This table covers 13 crystals that contain lithium. Their minimum direct gaps come from RPBE calculations run in GPAW. The geometries used here were relaxed with PBEsol in an earlier step. No calculation enters the mean atomic mass, which the formula alone fixes.

| crystal | minimum direct gap (eV) | mean atomic mass (u) |
|---|---|---|
| Li2ZrF6 (P-31m) | 7.0 | 24 |
| Li2BrCl (P3m1) | 5.5 | 32 |
| LiI (rock salt) | 4.6 | 67 |
| NaLiLu2O4 (I-4m2) | 4.2 | 55 |
| Li7NbO6 (R3) | 4.1 | 17 |
| Li2GeO3 (Cmc2_1) | 4.0 | 22 |
| LiIO3 (P6_3) | 3.5 | 36 |
| Li2NbAsO6 (R3) | 3.1 | 28 |
| Li2PtF6 (P4_2/mnm) | 2.6 | 36 |
| LiBeAgS2 (I-4m2) | 2.5 | 38 |
| LiCoO2 (P6_3mc) | 1.2 | 24 |
| LiIn3As2Se2 (P-4m2) | 0.5 | 82 |
| Li6SbN (P-6m2) | 0.3 | 22 |

Li2ZrF6 has the largest minimum direct gap, 7.0 eV, while Li6SbN has the smallest, 0.3 eV. No clear link between the mean atomic mass and the minimum direct gap appears in these data.

These calculations say nothing about whether each crystal can be made, and some of them exist only on paper.